**Density and lattice parameter a of crystals of the Cu3Au type**

Calculated values only: density and lattice parameter a of 11 crystals of the Cu3Au type, obtained with VASP 6.6.1 at the PBE level.

| crystal | density (g/cm³) | a (Å) |
|---|---|---|
| Mg3Re | 6.0 | 4.14 |
| SnH3 | 5.4 | 3.34 |
| Ti3Al | 4.3 | 4.05 |
| InW3 | 16.2 | 4.09 |
| Ta3Ga | 14.5 | 4.12 |
| NbCd3 | 8.9 | 4.31 |
| Cd3C | 8.0 | 4.18 |
| Ga3P | 5.4 | 4.19 |
| HfSi3 | 7.0 | 3.97 |
| Ba3Si | 4.6 | 5.43 |
| AlAs3 | 5.5 | 4.24 |

For these entries, lattice parameter a and density appear unrelated.

Volumes from PBE are usually a little larger than measured. Densities are therefore slightly low.